### Table of maximum gap near the Fermi level and maximum atomic spin moment for point defects in crystals that contain titanium

Listed here are 9 point defects in crystals that contain titanium with their maximum gap near the Fermi level and maximum atomic spin moment, as calculated with LDA in CP2K. Before these calculations I relaxed the crystal structures with a different method, r2SCAN.

```
crystal     crystal structure                                      defect  max. gap near the Fermi level (eV)  max. spin moment of an atom (μB)
MgZrTiO5                 Amm2                                        5% N                                 1.8                             0.787
TiSiC2                    R3m                   P-doped, cell of 48 atoms                                 0.4                             0.184
TiAl2O5                  Cmcm                  Zn-doped, cell of 48 atoms                                 2.7                             0.261
TiZnO3                    R-3                  Ag-doped, cell of 40 atoms                                 2.1                             0.387
PbTiO3                   P4mm                  As-doped, cell of 30 atoms                                 0.7                             0.531
KLaTi2O6               P4/mmm                                     8.33% N                                 0.8                             0.748
TiO2                     Pnma                                    6.25% Sb                                 2.4                             0.214
NaTi2BiO6                  R3  Ti vacancy (6-fold site), cell of 29 atoms                                 0.9                             0.845
Ti2SnPb3O9               P4mm  Ti vacancy (site 2 of 2), cell of 29 atoms                                 1.6                             0.000
```

Sorting the crystals by maximum gap near the Fermi level brings no clear order into their maximum atomic spin moment. Of the crystals listed, Zn-doped TiAl2O5 has the largest maximum gap near the Fermi level, 2.7 eV, and P-doped TiSiC2 the smallest, 0.4 eV.